Calculated Poisson's ratio and volume per atom of crystals that contain copper

We calculated the Poisson's ratio and volume per atom of 7 crystals that contain copper with MACE-MPA-0, using MACE, and collected the results in this table. The mean atomic mass column comes straight from the chemical formula, not from the calculations.

| crystal | structure | Poisson's ratio | volume per atom (Å³) | mean atomic mass (u) |
|---|---|---|---|---|
| Cu2Ag10Sn3Sb | Pm | 0.3927 | 18.767 | 105 |
| In4Cu | Ccce | 0.4041 | 23.853 | 105 |
| CoCu2Pt | Cmmm | 0.3337 | 12.923 | 95 |
| CuAgBi2O4 | P-6m2 | 0.3926 | 18.162 | 82 |
| Ni3Cu3Sn2 | Pm | 0.3367 | 13.576 | 76 |
| Cu4PbP10 | R3m | 0.3536 | 18.683 | 51 |
| InCuSn2O6 | R3 | 0.3198 | 12.793 | 51 |

There is a general tendency here: the Poisson's ratio is mostly higher where the volume per atom is larger. Compare Cu4PbP10 with CuAgBi2O4. Although the volume per atom of Cu4PbP10 is larger (18.683 Å³ against 18.162 Å³), its Poisson's ratio is lower, at 0.3536 against 0.3926. Among these, In4Cu has the highest Poisson's ratio (0.4041) and InCuSn2O6 has the lowest Poisson's ratio (0.3198).